**Density of states near the Fermi level, distance to the site's neighbours and change in volume per atom of point defects in crystals that contain tantalum**

So what's in the table: 11 point defects in crystals that contain tantalum, with density of states near the Fermi level, distance to the site's neighbours and change in volume per atom for each, worked out using PBEsol in VASP.

```
crystal	crystal structure	defect	DOS within 0.4 eV of the Fermi level (states/eV per atom)	mean distance to neighbours (Å)	change in volume (%)
TaNbAl12Mo2	Pmmm	4.17% Ni	0.352	2.740	-1.1
TaSiGe	P3_212	16.7% Al	0.299	2.746	0.8
TaWN2	Pmm2	25% Sb	0.333	2.384	4.9
Ti4TaC5	R-3m	20% N	0.281	2.185	-0.9
TaSi2	P6_222	16.7% Ga	0.250	2.860	1.9
TiTa2Co9	P4/mmm	11.1% Ni	1.078	2.506	0.2
Ta2W3Mo	Cmm2	8.33% Bi	0.624	2.830	1.8
TaNb3N4	Fmm2	25% B	0.507	2.247	3.9
TaNbC	P2/m	25% Cl, +1% biaxial strain in the (001) plane	0.493	2.337	3.6
Ta5Si3	I4/mcm	Ge-doped, cell of 32 atoms	0.347	2.605	0.4
TaCo4W	P-6m2	12.5% Fe	1.368	2.328	0.3
```

There's no obvious trend connecting density of states near the Fermi level with change in volume per atom in these data. The largest change in volume per atom in the table belongs to TaWN2 with 25% Sb, at 4.9 %, and the smallest to TaNbAl12Mo2 with 4.17% Ni, at -1.1 %.